Values of mean nearest-neighbour distance and band gap across films that contain magnesium

The table below holds the mean nearest-neighbour distance and band gap of 14 films that contain magnesium, obtained from PBEsol calculations performed in VASP.

```
crystal            crystal structure                     film  mean nearest-neighbour distance (Å)  band gap (eV)
MgCdSeS(11-20)                  P3m1                    4.2 Å                               2.4313          2.776
Mg2Zn2SeS3(11-20)               P3m1                    9.8 Å                               2.3438          2.498
MgO(110)                   rock salt                   13.4 Å                               2.0593          2.151
MgGeAs2(110)                   I-42d                    4.2 Å                               2.3949          1.086
Mg2Si(111)                         –  15 Å, Mg at the surface                               2.7097          0.376
Mg2AlIn(110)                       –   9 Å, Al at the surface                               3.0335          0.000
Mg2AgSn2(001)               I4_1/amd                   10.5 Å                               2.7976          0.000
Mg2ZnHgO4(110)                     –   8 Å, Hg at the surface                               2.0883          0.000
MgZrSb2(11-20)                  R-3m                    8.1 Å                               2.8521          0.000
MgZr(11-20)                     R-3m                   10.6 Å                               2.9591          0.000
Mg15Al2Cd3(111)                    –  13 Å, Al at the surface                               3.0655          0.000
CaMg2(10-10)                P6_3/mmc                   10.8 Å                               3.2064          0.000
MgAgSb(110)             half-Heusler                   11.4 Å                               2.7525          0.000
LaCeMg2(110)                 Heusler                    5.4 Å                               3.1679          0.000
```

In most cases, the band gap is smaller where the mean nearest-neighbour distance is larger. Compared with Mg2ZnHgO4(110), Mg2Si(111) has a larger mean nearest-neighbour distance, 2.7097 Å against 2.0883 Å, and nevertheless a larger band gap, 0.376 eV against 0.000 eV. MgCdSeS(11-20) and MgGeAs2(110) have nearly the same mean nearest-neighbour distance (2.4313 Å and 2.3949 Å) but clearly different band gaps (2.776 eV and 1.086 eV).